## A table of volume per atom and minimum direct gap for crystals that contain tin

Here we look at 7 crystals that contain tin. For each one, the table gives the volume per atom and minimum direct gap as calculated with optB86b-vdW using VASP 6.6.1.

```
crystal           volume per atom (Å³)  minimum direct gap (eV)
Ba2TiSnO6 (Pmm2)                13.603                     2.44
SnPbO3 (P4mm)                   13.940                     2.04
Be2SiSnP4 (I-4)                 18.279                     1.29
SnO2 (Pbcn)                     12.125                     1.15
PtSnSe2S2 (Pm)                  22.042                     0.77
SnSeS (P3m1)                    24.617                     0.70
Sn2Se3S (Pm)                    25.405                     0.67
```

A quick scan shows that the volume per atom ranges from 12.125 Å³ for SnO2 up to 25.405 Å³ for Sn2Se3S. As a general pattern, the volume per atom tends to be smaller where the minimum direct gap is larger. Some crystals may not follow it. Not every pair follows it. Compare SnPbO3 and SnO2: the minimum direct gap of SnPbO3 is 2.04 eV, that of SnO2 is 1.15 eV, but for the volume per atom we find 13.940 Å³ for SnPbO3 and 12.125 Å³ for SnO2, so the volume per atom of SnPbO3 is larger. The 3 crystals that contain sulfur have a mean volume per atom of 24.021 Å³. For the others, the mean is 14.487 Å³.